**Crystals that contain scandium: band gap and effective hole mass**

The following table gives calculated values of band gap and effective hole mass for 16 crystals that contain scandium. All calculations used LDA and were run in Quantum ESPRESSO. These calculations start from structures relaxed with PBEsol.

| crystal | structure | band gap (eV) | hole mass (mₑ) |
|---|---|---|---|
| Sc2AlN3 | C2/m | 0.3 | 0.40 |
| Sc5AlN6 | Cm | 0.6 | 0.37 |
| Sc2GaN3 | P-3m1 | 0.7 | 0.64 |
| YSc2Al3N6 | C2/m | 0.9 | 0.47 |
| ScGaInN3 | Imm2 | 1.1 | 0.81 |
| Sc2AlN3 | R3 | 1.3 | 0.46 |
| ScGaN2 | R-3m | 1.3 | 0.65 |
| Ba2ScNbO6 | Amm2 | 1.4 | 1.65 |
| ScHf2AuO6 | Pmm2 | 1.4 | 1.87 |
| ScInN2 | R-3m | 1.8 | 0.41 |
| ScInN2 | I-42d | 1.9 | 1.64 |
| ScInO3 | Cm | 2.6 | 3.04 |
| ScAl2InO6 | P-3m1 | 2.9 | 1.56 |
| Sc2ZnO4 | spinel | 3.0 | 0.94 |
| LaScAl2O6 | P-3m1 | 3.5 | 1.65 |
| YSc3B4O12 | R32 | 4.5 | 2.37 |

At one end of the effective hole mass range stands ScInO3 with 3.04 mₑ. At the other end stands Sc5AlN6 with 0.37 mₑ. The effective hole mass and the band gap tend to rise together: where the effective hole mass is larger, the band gap is usually larger too.

The trend does not hold for every pair. ScGaInN3 has the larger effective hole mass (0.81 mₑ against 0.41 mₑ), yet its band gap is smaller than that of ScInN2 (R-3m) (1.1 eV against 1.8 eV). Likewise, ScHf2AuO6 has a larger effective hole mass than Sc2ZnO4, 1.87 mₑ against 0.94 mₑ, while the band gap of ScHf2AuO6 is smaller than that of Sc2ZnO4, 1.4 eV against 3.0 eV. Averaged over the 7 crystals that contain oxygen, the effective hole mass is 1.87 mₑ, compared with 0.65 mₑ for the remaining crystals.